## Crystals of space group Pmn2_1, calculated densities

This table holds calculated densities for 9 crystals of space group Pmn2_1. The calculations used AM05 and were run in SIESTA. Mean atomic masses are given from the formula and are not calculation results.

```
crystal      density (g/cm³)  mean atomic mass (u)
ZnGeN2                  5.92                 41.51
TaNb2SbC2S2             8.30                 72.08
HfVSi2                  8.04                 71.40
MgZnO2                  4.22                 30.42
ScVSi2                  4.21                 38.02
CsTlPb2Br6              5.50                123.11
FeTeS                   7.09                 71.83
ZrVSi2                  5.48                 49.58
SiPbO4                  7.51                 49.88
```

The density ranges from 4.21 g/cm³ for ScVSi2 to 8.30 g/cm³ for TaNb2SbC2S2. Where the density is higher, the mean atomic mass is mostly higher too.

Compare HfVSi2 with CsTlPb2Br6. The density is 8.04 g/cm³ for HfVSi2 and 5.50 g/cm³ for CsTlPb2Br6. The mean atomic mass is 71.40 u for HfVSi2 and 123.11 u for CsTlPb2Br6, so HfVSi2 has the lower mean atomic mass despite its higher density. CsTlPb2Br6 has the heavier atoms, yet it is less dense than HfVSi2. Its atoms take up more room: 37.16 Å³ per atom against 14.75 Å³. Density is the mean atomic mass divided by the volume per atom, so the larger volume outweighs the heavier atoms. With 5.50 g/cm³ and 5.48 g/cm³, the densities of CsTlPb2Br6 and ZrVSi2 nearly match. Their mean atomic masses, 123.11 u and 49.58 u, do not.